The following table gives the calculated elastic constant C44 and shear modulus for each of 13 crystals of space group R3m. All values were obtained with PET-OMAD-S in UPET.

```
crystal        C44 (GPa)  shear modulus (GPa)
ZnHg7Te5Se3           11                   13
Mg2SeS                12                   15
Zn2Cd2Te3Se           15                   18
BeHg3SeS3             16                   15
Ga3InBi3P             16                   18
Ga2In2Bi2SbAs         17                   18
RbLaAsCl              19                   16
AlInAs2               25                   29
Si5Sn3                25                   30
Mg4SnTe4Se            36                   31
Lu2Pt2BiSb            49                   49
TiAl2Cu               53                   37
ZrTi4Nb3N8           189                  142
```

- The highest shear modulus in the table belongs to ZrTi4Nb3N8 (142 GPa), the lowest to ZnHg7Te5Se3 (13 GPa).
- In most cases, the crystals whose elastic constant C44 is higher are also those whose shear modulus is higher.
- The tendency does not hold in every case. Compare RbLaAsCl and Zn2Cd2Te3Se: the former has the higher elastic constant C44 (19 GPa against 15 GPa), but its shear modulus is lower (16 GPa against 18 GPa).

Whether each of these crystals can be made is not settled by calculations of this kind. Some of them exist only on paper.